## Computed formation energy, mean nearest-neighbour distance, lattice parameter c and lattice parameter b for a set of crystals of space group C2/m that contain tellurium

The following data cover 8 crystals of space group C2/m that contain tellurium. For each crystal they give the formation energy, mean nearest-neighbour distance, lattice parameter c and lattice parameter b, calculated with rev-vdW-DF2 in CP2K.

```
crystal,formation energy (eV/atom),mean nearest-neighbour distance (Å),c (Å),b (Å)
ZrHf2Te2Se4,-1.2284,2.7230,9.151,3.826
ZrTi2Te2Se4,-1.0925,2.6336,9.076,3.682
Pb6Te2SeS3,-0.6091,3.0755,7.659,4.433
Sn6Te2SeS3,-0.4621,2.9745,7.433,4.333
Ge6Te2SeS3,-0.2873,2.7228,6.933,4.045
NbSnTe4,-0.2297,2.8621,7.600,3.859
AlCuSb4Te8,-0.1533,2.9363,7.422,4.292
PtMoTe4,-0.0580,2.7468,7.117,3.799
```

ZrHf2Te2Se4 shows the largest lattice parameter c in the table, with 9.151 Å. Ge6Te2SeS3 lies at the other end, with 6.933 Å. Where the formation energy is higher, the lattice parameter c is usually smaller. One exception concerns AlCuSb4Te8 and Ge6Te2SeS3. Of the two, AlCuSb4Te8 has the higher formation energy, at -0.1533 eV/atom compared with -0.2873 eV/atom. Its lattice parameter c of 7.422 Å is nevertheless larger than the 6.933 Å found for Ge6Te2SeS3. Moving one element down its group gives the series Ge6Te2SeS3 6.933 Å, Sn6Te2SeS3 7.433 Å, Pb6Te2SeS3 7.659 Å. The lattice parameter c goes up with each step. Crystals that contain sulfur number 3 in this table. Their mean lattice parameter c is 7.342 Å, compared with 8.073 Å for the others.